**Calculated values of distance to the site's neighbours, change in volume per atom and density of states near the Fermi level for point defects in crystals that contain gallium**

For 16 point defects in crystals that contain gallium I calculated the distance to the site's neighbours, change in volume per atom and density of states near the Fermi level with PBE, running the calculations in VASP. The results are in the table that follows.

| crystal | crystal structure | defect | mean distance to neighbours (Å) | change in volume (%) | DOS within 0.4 eV of the Fermi level (states/eV per atom) |
|---|---|---|---|---|---|
| GaInSbAs | R3m | 25% Te | 2.9133 | 4.9 | 0.22 |
| Ga4P3N | P-43m | Se-doped, cell of 32 atoms | 2.6066 | 4.8 | 0.08 |
| AlGa5In2 | Fmmm | 20% Hg | 3.1048 | 4.3 | 0.41 |
| Ga3AsPN | P3m1 | Se-doped, cell of 24 atoms | 2.5224 | 2.7 | 0.08 |
| YGa5Co | P4/mmm | Pd-doped, cell of 28 atoms | 2.5832 | 2.2 | 0.35 |
| GaInBiAs | Pmm2 | 25% Sn | 2.8562 | 1.4 | 0.19 |
| GaSb | I-4m2 | 6.25% Sn | 3.1224 | 1.4 | 0.41 |
| Ti2AlGa | Pmmm | 25% Ta, +1% biaxial strain in the (001) plane | 2.8454 | 0.6 | 0.71 |
| Ga4Sb3As | R3m | 6.25% Si | 2.6549 | 0.4 | 0.10 |
| AlGaAsN | Pmm2 | 12.5% C | 2.0275 | 0.4 | 0.17 |
| Ga2PN | P3m1 | 5.56% Si | 1.7856 | -0.1 | 0.06 |
| Ga5AsP2N2 | R3m | 6.67% Mg | 1.9835 | -0.2 | 0.10 |
| Nb3Ga | Pm-3n | Si-doped, cell of 32 atoms | 2.8418 | -0.4 | 1.24 |
| GaInBi2 | R-3m | Ge-doped, cell of 28 atoms | 3.0551 | -1.1 | 0.59 |
| Mg14ZnGa | Amm2 | Ag-doped, cell of 32 atoms | 3.0738 | -1.5 | 0.39 |
| GaInAsN | R3m | 25% C | 2.1378 | -1.7 | 0.24 |

The density of states near the Fermi level ranges from 0.06 states/eV per atom for Ga2PN with 5.56% Si to 1.24 states/eV per atom for Si-doped Nb3Ga. Crystals with a larger distance to the site's neighbours mostly have a higher density of states near the Fermi level as well. Compare Ag-doped Mg14ZnGa with Si-doped Nb3Ga. Although Ag-doped Mg14ZnGa has the larger distance to the site's neighbours, 3.0738 Å against 2.8418 Å, its density of states near the Fermi level of 0.39 states/eV per atom is lower than that of Si-doped Nb3Ga, 1.24 states/eV per atom.